Using Elk with LDA, we calculated the band gaps for 10 crystals of space group R-3m. The table shows what came out. The crystal structures had been relaxed with PBE+D3(BJ) before these calculations. The column with the mean atomic mass needs no calculation, since the formula fixes it.

| crystal | mean atomic mass (u) | band gap (eV) |
|---|---|---|
| MoCl | 65.7 | 0.000 |
| MgCl2 | 31.7 | 5.199 |
| As2S3 | 49.2 | 0.632 |
| In2Se3 | 93.3 | 0.000 |
| BiTe | 168.3 | 0.000 |
| In2Te3 | 122.5 | 0.000 |
| ZrCl | 63.3 | 0.000 |
| MgF2 | 20.8 | 6.385 |
| MgBr2 | 61.4 | 4.063 |
| MgI2 | 92.7 | 3.075 |

Replacing one element by heavier members of its group, MgF2 6.385 eV, MgCl2 5.199 eV, MgBr2 4.063 eV, MgI2 3.075 eV, lowers the band gap each time. The mean atomic mass and the band gap mostly move in opposite directions here. The tendency does not hold everywhere. Compare MgI2 and ZrCl: the mean atomic mass is 92.7 u for MgI2 and 63.3 u for ZrCl, while the band gap is 3.075 eV for MgI2 and 0.000 eV for ZrCl, so the band gap of MgI2 is larger. In2Se3 and MgI2 have nearly the same mean atomic mass (93.3 u and 92.7 u) but clearly different band gaps: 0.000 eV and 3.075 eV. Among the crystals that contain magnesium, 4 in all, the mean band gap is 4.681 eV, while the remaining crystals average 0.105 eV.